### Results for films that contain oxygen: electron affinity, band gap and ionisation energy

This table holds calculated electron affinity, band gap and ionisation energy for 11 films that contain oxygen. The calculations were done in VASP 6.6.1 at the SCAN level. The calculations used structures that had first been relaxed with r2SCAN.

| crystal | crystal structure | film | electron affinity (eV) | band gap (eV) | ionisation energy (eV) |
|---|---|---|---|---|---|
| Li2SO4(001) | P2_1/c | 7.9 Å | 0.831 | 6.5 | 7.3 |
| K2HBrO(100) | P2_1/m | 6.3 Å | 0.766 | 3.9 | 4.7 |
| Al2O3(11-20) | R3m | 7.5 Å | 3.067 | 3.9 | 7.0 |
| ScAsO4(110) | I4_1/amd | 4.8 Å | 4.333 | 3.9 | 8.2 |
| NaHO(010) | P2_1/m | 6.8 Å | 1.173 | 3.2 | 4.4 |
| LaLuO3(11-20) | P3m1 | 5.6 Å | 1.228 | 2.9 | 4.2 |
| ZrSiGe2O8(010) | Cmmm | 9.6 Å | 4.808 | 2.4 | 7.2 |
| AgReO4(001) | I4_1/a | 8.5 Å | 5.228 | 2.2 | 7.4 |
| Ag2SO4(010) | Fddd | 14.2 Å | 4.807 | 1.6 | 6.4 |
| Ba2SnPbO6(100) | I4/m | 11.8 Å | 5.688 | 0.5 | 6.2 |
| PbO2(001) | rutile | 6.8 Å | 6.844 | 0.2 | 7.1 |

No crystal in the table exceeds the band gap of Li2SO4(001), which is 6.5 eV, and none falls below that of PbO2(001), which is 0.2 eV. As a rule, the band gap is smaller where the electron affinity is larger, though the rule is not strict.

The tendency does not hold for Al2O3(11-20) and NaHO(010). With 3.067 eV against 1.173 eV, Al2O3(11-20) has the larger electron affinity, but with 3.9 eV against 3.2 eV, its band gap is larger. ScAsO4(110) and LaLuO3(11-20) form a further exception. Of the two, ScAsO4(110) has the larger electron affinity, 4.333 eV versus 1.228 eV for LaLuO3(11-20). Its band gap, however, is larger: 3.9 eV for ScAsO4(110) and 2.9 eV for LaLuO3(11-20).